**Crystals that contain hafnium: calculated Poisson's ratio and density**

This table gives the Poisson's ratio and density for 15 crystals that contain hafnium. The values come from calculations with MACE-MPA-0, done in MACE.

\begin{tabular}{lrrr}
\hline
crystal & structure & Poisson's ratio & density (g/cm³) \\
\hline
HfCrCN & P4/mmm & 0.2325 & 10.3 \\
BaCaHf2O6 & Fm-3m & 0.2587 & 7.3 \\
Hf3Ti2Nb2C7 & Imm2 & 0.2163 & 9.2 \\
HfVO4 & I4\_1md & 0.3054 & 7.0 \\
HfMoO5 & Pmc2\_1 & 0.2695 & 4.6 \\
HfCd2SnO6 & P4/m & 0.3081 & 8.0 \\
CaHfAl2O6 & P4/mmm & 0.2442 & 6.1 \\
Ba3Zr2HfO9 & P4/mmm & 0.2559 & 6.7 \\
HfSiSn2O8 & Pmmm & 0.2940 & 6.9 \\
Hf3Sn3O2 & P-62m & 0.3097 & 9.6 \\
HfTa2NbV2C4 & Pm & 0.3092 & 10.6 \\
HfTa3Si4 & Pm & 0.2779 & 11.1 \\
HfTiGe2 & Pmma & 0.3943 & 8.8 \\
HfPd & CsCl type & 0.3880 & 12.8 \\
HfTi2NiSi4 & Pm & 0.3466 & 6.3 \\
\hline
\end{tabular}

The density is highest for HfPd, with 12.8 g/cm³. It is lowest for HfMoO5, with 4.6 g/cm³. No clear link between the Poisson's ratio and the density can be seen here. HfVO4 and HfTa2NbV2C4 have nearly the same Poisson's ratio, 0.3054 and 0.3092. Their density differs clearly, 7.0 g/cm³ against 10.6 g/cm³.